### Computed values of mean nearest-neighbour distance, Fermi velocity, formation energy and density of states near the Fermi level for crystals that contain lead

The table below lists the mean nearest-neighbour distance, Fermi velocity, formation energy and density of states near the Fermi level of 11 crystals that contain lead, all of which I calculated with WC in GPAW 26.7.0.

```
crystal,structure,mean nearest-neighbour distance (Å),mean Fermi velocity (×10⁵ m/s),formation energy (eV/atom),DOS within 0.2 eV of the Fermi level (states/eV per atom)
LaPbBi2,P4/mmm,3.4383,6.518,-0.58,0.61
YPbBi2,P4/mmm,3.3656,7.144,-0.41,0.57
PbSe,CsCl type,3.2064,5.311,-0.33,0.49
AuPb,NiAs type,2.8924,11.920,-0.10,0.33
RhPbAsP,P3m1,2.4190,6.096,0.00,0.48
IrPbAsP,P3m1,2.4177,5.915,0.04,0.48
RuPbAsP,P3m1,2.4202,5.167,0.10,0.56
GeSn2Pb,P3m1,2.7508,4.147,0.17,0.21
GeSnPb2,P-4m2,2.7931,6.872,0.23,0.20
OsPbAsP,P3m1,2.4220,4.651,0.24,0.63
CoPb,CsCl type,2.8122,3.819,0.55,0.76
```

When I compared the Fermi velocity with the formation energy, a higher Fermi velocity was most of the time linked to a lower formation energy. For GeSnPb2 and PbSe, the relation is reversed. The Fermi velocity of GeSnPb2 is higher (6.872 ×10⁵ m/s against 5.311 ×10⁵ m/s), but its formation energy is higher (0.23 eV/atom against -0.33 eV/atom).